The table below lists the band gap, ionisation energy and electron affinity of 9 films that contain gallium, all calculated with r2SCAN in the unnamed code.

```json
[
  {"crystal": "Ga2CO(11-20)", "crystal structure": "R3m", "film": "9.9 Å", "band gap (eV)": 0.21, "ionisation energy (eV)": 4.58, "electron affinity (eV)": 4.38},
  {"crystal": "AlGa2SbP2(010)", "crystal structure": "–", "film": "12 Å, Sb at the surface", "band gap (eV)": 0.49, "ionisation energy (eV)": 4.62, "electron affinity (eV)": 4.13},
  {"crystal": "GaHgSbTe(11-20)", "crystal structure": "R3m", "film": "6.6 Å", "band gap (eV)": 0.52, "ionisation energy (eV)": 5.08, "electron affinity (eV)": 4.55},
  {"crystal": "GaAlAs2(100)", "crystal structure": "Pmn2_1", "film": "6.1 Å", "band gap (eV)": 0.63, "ionisation energy (eV)": 5.47, "electron affinity (eV)": 4.84},
  {"crystal": "AlGaAsN(11-20)", "crystal structure": "P3m1", "film": "7.2 Å", "band gap (eV)": 0.87, "ionisation energy (eV)": 5.22, "electron affinity (eV)": 4.35},
  {"crystal": "GaIn4As5(010)", "crystal structure": "Imm2", "film": "10.8 Å", "band gap (eV)": 0.95, "ionisation energy (eV)": 5.10, "electron affinity (eV)": 4.15},
  {"crystal": "Sc4AlGaN6(010)", "crystal structure": "C2/m", "film": "13.8 Å", "band gap (eV)": 0.98, "ionisation energy (eV)": 3.42, "electron affinity (eV)": 2.44},
  {"crystal": "Ga2In3As5(100)", "crystal structure": "Imm2", "film": "4.2 Å", "band gap (eV)": 1.85, "ionisation energy (eV)": 5.42, "electron affinity (eV)": 3.57},
  {"crystal": "NbGaO4(100)", "crystal structure": "I-4m2", "film": "7.6 Å", "band gap (eV)": 3.36, "ionisation energy (eV)": 7.44, "electron affinity (eV)": 4.09}
]
```

On the whole, crystals with a larger band gap tend to have a smaller electron affinity, although the trend is not without exceptions. GaAlAs2(100) and Ga2CO(11-20) run against this tendency. Although the band gap of GaAlAs2(100) is larger, 0.63 eV as against 0.21 eV, its electron affinity (4.84 eV) is larger than that of Ga2CO(11-20) (4.38 eV). AlGaAsN(11-20) and AlGa2SbP2(010) also go against the tendency: AlGaAsN(11-20) has the larger band gap (0.87 eV against 0.49 eV), yet its electron affinity is larger than that of AlGa2SbP2(010) (4.35 eV against 4.13 eV). At one end of the range sits GaAlAs2(100), whose electron affinity is 4.84 eV, and at the other end sits Sc4AlGaN6(010), with 2.44 eV.